**Crystals that contain lanthanum: birefringence and effective hole mass**

For 13 crystals that contain lanthanum, the birefringence and effective hole mass were computed at the PBEsol level in VASP 6.6.1 and are listed here.

```
crystal        structure  birefringence, extraordinary less ordinary index  hole mass (mₑ)
La2LuYO6            P3m1                                           -0.0350             3.6
LaNiSb      half-Heusler                                            0.0000             0.3
CaLa2S4            I-42d                                            0.0121             0.8
LaSc2AlO6             R3                                           -0.1291             2.1
Cs2LaAgCl6         Fm-3m                                            0.0000             0.8
LaAgO2              R-3m                                           -0.0775             1.3
Na3CaLaSe4         P-43m                                            0.0000             1.4
LaIO              P4/nmm                                           -0.1581             0.7
LaOF                R-3m                                           -0.0815             2.2
La2YAlO6            P3m1                                           -0.0499             3.9
LaAlPbO4            I4mm                                           -0.0930             0.6
LaScO3             P-3m1                                           -0.0512             3.5
LaLuO3             P-6m2                                            0.2777             1.7
```

LaLuO3 came out with the highest birefringence, 0.2777, while LaIO had the lowest birefringence, -0.1581. Across the table, the effective hole mass gave no clear indication of the birefringence.

Some of these crystals exist only on paper, and calculations of this kind do not tell whether they can be made.